## Table of formation energy, volume per atom, density and minimum direct gap for crystals of three elements

The formation energy, volume per atom, density and minimum direct gap in the following table are calculated values. They were obtained with HSE06 in VASP 6.6.1 for 12 crystals of three elements.

```
crystal,structure,formation energy (eV/atom),volume per atom (Å³),density (g/cm³),minimum direct gap (eV)
BaGeF6,R-3m,-3.246,14.07,4.780,8.5
TiSiO4,P2_1,-3.068,18.13,2.137,5.4
SiPbO3,cubic perovskite,-1.835,10.14,9.277,4.3
AlCuSe2,I-42d,-0.823,21.89,4.713,2.3
MgCdTe2,R3m,-0.809,34.53,4.711,2.2
CuInS2,I-42d,-0.625,21.49,4.684,1.3
Ge2TeSe,R3m,-0.106,25.25,5.784,0.9
Ga3In2As5,Imm2,-0.415,24.99,5.406,0.7
Pb2SeS,P4/mmm,-0.570,28.01,7.787,0.7
SnPb5Se6,C2/m,-0.576,29.02,7.766,0.6
In6AsN5,P31m,0.048,17.11,6.743,0.4
Sn3PbTe4,Pm-3m,-0.314,32.71,6.814,0.2
```

The highest formation energy in the table belongs to In6AsN5 and the lowest formation energy to BaGeF6. If you compare the formation energy and the minimum direct gap column, you will see that a higher formation energy mostly goes with a smaller minimum direct gap. One exception is Ge2TeSe, whose formation energy of -0.106 eV/atom is higher than the -0.576 eV/atom of SnPb5Se6, whilst its minimum direct gap, 0.9 eV, is larger than 0.6 eV.